The formation energy and band gap of 7 crystals that contain sulfur were computed in VASP 6.6.1 at the r2SCAN level and are listed here. Unlike the other columns, the mean atomic mass follows directly from the formula.

| crystal | structure | mean atomic mass (u) | formation energy (eV/atom) | band gap (eV) |
|---|---|---|---|---|
| TiGe2S2O4 | P1 | 36 | -1.6701 | 2.570 |
| CsLiMoS4 | F-43m | 52 | -0.9694 | 1.816 |
| TaNb3S8 | P2/m | 60 | -1.0689 | 0.000 |
| Sn4TeS3 | Pm-3m | 87 | -0.2815 | 0.000 |
| InCdSbS | R3m | 95 | -0.4544 | 0.000 |
| Hg6SeS5 | P3m1 | 120 | -0.1962 | 0.000 |
| In8Ge2Sb4SeS | Amm2 | 104 | -0.2638 | 0.000 |

The highest formation energy in the table belongs to Hg6SeS5, at -0.1962 eV/atom, and the lowest to TiGe2S2O4, at -1.6701 eV/atom. Where the formation energy is higher, the mean atomic mass is usually higher too. The tendency fails for CsLiMoS4 and TaNb3S8. Although CsLiMoS4 has the higher formation energy, -0.9694 eV/atom against -1.0689 eV/atom, its mean atomic mass of 52 u is lower than the 60 u of TaNb3S8.